**Crystals that contain tungsten: formation energy, mean nearest-neighbour distance and density from calculation**

Listed here are 17 crystals that contain tungsten together with their formation energy, mean nearest-neighbour distance and density, which were obtained from PBE+D3(BJ) calculations in VASP 6.6.1.

```
crystal	formation energy (eV/atom)	mean nearest-neighbour distance (Å)	density (g/cm³)
WS3 (P-42_1m)	-0.2247	2.1752	3.868
Nb3WS8 (Imm2)	-1.1021	2.4402	5.405
ZrWSe2S2 (Pm)	-0.9412	2.5142	6.660
W2Mo2SeS7 (Cm)	-0.9316	2.4109	6.761
WMo3Te2SeS5 (Pm)	-0.7306	2.4608	6.872
NbW3S8 (Imm2)	-0.9974	2.4127	7.071
Nb3WSe8 (Imm2)	-0.7690	2.5698	7.267
ReW2MoS8 (Cm)	-0.8213	2.3962	7.268
ZrNbW2Se8 (P3m1)	-0.7379	2.5883	7.710
W2Mo2Se7S (Pm)	-0.6630	2.4988	8.118
ZrW3Se7S (P3m1)	-0.6965	2.5530	8.295
W3SnTe4S4 (P3m1)	-0.3436	2.5996	8.322
Ta3WSe5S3 (Pm)	-0.8757	2.4921	8.365
NbW3Se6S2 (Pm)	-0.7074	2.5007	8.400
WPI (P-6m2)	0.1993	2.6161	9.680
W4Te7Se (Pm)	-0.1121	2.7212	9.784
WTe2 (Pmn2_1)	-0.0823	2.7467	9.831
```

Among these crystals, WTe2 has the highest density, 9.831 g/cm³, and WS3 the lowest density, 3.868 g/cm³. In most cases, a larger mean nearest-neighbour distance goes together with a higher density. One deviation concerns ZrWSe2S2 and ReW2MoS8, where the mean nearest-neighbour distance is larger for ZrWSe2S2 (2.5142 Å, compared with 2.3962 Å for ReW2MoS8) but the density of ZrWSe2S2 (6.660 g/cm³) is lower than that of ReW2MoS8 (7.268 g/cm³). Averaged over the 12 entries that contain sulfur, the density is 7.117 g/cm³, whereas the remaining crystals average 8.854 g/cm³. These calculations do not establish that all of the crystals can be made, and some of them exist only on paper.